### Table of elastic constant C44, maximum zone-centre phonon frequency without LO shift, shear modulus and elastic constant C13 for crystals that contain boron

Here we look at 9 crystals that contain boron. Their elastic constant C44, maximum zone-centre phonon frequency without LO shift, shear modulus and elastic constant C13 were calculated in CP2K 2026.2 with LDA, and the table below shows the results.

| crystal | structure | C44 (GPa) | max. phonon at Γ, no LO shift (cm⁻¹) | shear modulus (GPa) | C13 (GPa) |
|---|---|---|---|---|---|
| BN | P6_3/mmc | 4.3 | 1398 | 95.1 | −2 |
| AlBSbN | P-6m2 | 6.4 | 947 | 36.0 | 8 |
| B2TeC | P3m1 | 15.1 | 930 | 46.6 | 58 |
| B2Te5 | I4/m | 23.1 | 634 | 27.1 | 14 |
| In2BSb3 | I-4m2 | 32.8 | 466 | 25.2 | 44 |
| AlBSbAs | R3m | 48.2 | 612 | 58.6 | 36 |
| B3SbAsP | P3m1 | 110.7 | 772 | 122.2 | 40 |
| B2PN | R3m | 190.5 | 1010 | 199.9 | 78 |
| B3PN2 | I-4m2 | 307.6 | 1056 | 266.4 | 141 |

There is a general tendency in the table for the shear modulus to increase as the maximum zone-centre phonon frequency without LO shift increases. Not every pair follows the trend. Compare BN and B2PN: the maximum zone-centre phonon frequency without LO shift is 1398 cm⁻¹ for BN and 1010 cm⁻¹ for B2PN, while the shear modulus is 95.1 GPa and 199.9 GPa, so here the shear modulus is lower for the crystal whose maximum zone-centre phonon frequency without LO shift is higher. Grouping the crystals gives the following means for the maximum zone-centre phonon frequency without LO shift: 1103 cm⁻¹ for the 4 that contain nitrogen, and 683 cm⁻¹ for the remainder.